# Crystals that contain sulfur, calculated density and electronic permittivity

Calculated with LDA in VASP: density and electronic permittivity for 7 crystals that contain sulfur.

```
crystal,density (g/cm³),electronic relative permittivity
Mg4TeSe2S (Amm2),3.297,4.933
SiS2 (I-42d),2.457,5.766
Mg3SeS2 (P-3m1),3.359,5.888
SnS2 (I-42d),4.026,6.964
Al2CS (P3m1),2.702,7.198
LiAgS (Cmcm),4.761,7.250
Ga2CS (P3m1),4.941,8.176
```

Density spans from 2.457 g/cm³ for SiS2 to 4.941 g/cm³ for Ga2CS. Electronic permittivity tends to be higher where density is higher. One exception: the density of Mg3SeS2 is higher than that of Al2CS, 3.359 g/cm³ against 2.702 g/cm³, yet its electronic permittivity, 5.888, is lower than 7.198.